Computed electron affinity, band gap and ionisation energy for films that contain arsenic

For 9 films that contain arsenic we calculated the electron affinity, band gap and ionisation energy with PBEsol, using SIESTA 5.4.2. The results are collected in the table below. Keep in mind that the geometries come from an earlier relaxation with PBE.

```
crystal          crystal structure    film  electron affinity (eV)  band gap (eV)  ionisation energy (eV)
AlGa2As3(11-20)               P3m1   4.1 Å                     3.6           1.77                    5.36
Ga3SbAsP(11-20)               P3m1   4.1 Å                     3.6           1.49                    5.14
GaAlAs2(11-20)                P3m1   4.0 Å                     3.6           1.92                    5.56
GaInAsP(11-20)                 R3m   8.3 Å                     3.8           1.28                    5.06
GaAs(110)              zinc blende  10.2 Å                     4.0           0.88                    4.92
BeGeAs2(11-20)                 R3m   3.9 Å                     4.4           1.05                    5.41
Ga3AlAs4(11-20)               P3m1   6.1 Å                     4.4           0.91                    5.31
TlAs(110)              zinc blende   6.7 Å                     4.4           0.26                    4.66
HgAs2O6(11-20)               P-31m   9.9 Å                     5.2           1.81                    7.04
```

The band gap spans a range from 0.26 eV for TlAs(110) up to 1.92 eV for GaAlAs2(11-20). The table shows a positive tendency between ionisation energy and band gap. A higher ionisation energy mostly comes with a larger band gap. A counterexample: BeGeAs2(11-20) (ionisation energy 5.41 eV, band gap 1.05 eV) and Ga3SbAsP(11-20) (ionisation energy 5.14 eV, band gap 1.49 eV). The ionisation energy of BeGeAs2(11-20) is higher, yet its band gap is smaller. Ga3AlAs4(11-20) and GaInAsP(11-20) are a further exception. The ionisation energy is higher for Ga3AlAs4(11-20) (5.31 eV) than for GaInAsP(11-20) (5.06 eV), but the band gap does not follow, since 0.91 eV for Ga3AlAs4(11-20) is smaller than 1.28 eV for GaInAsP(11-20).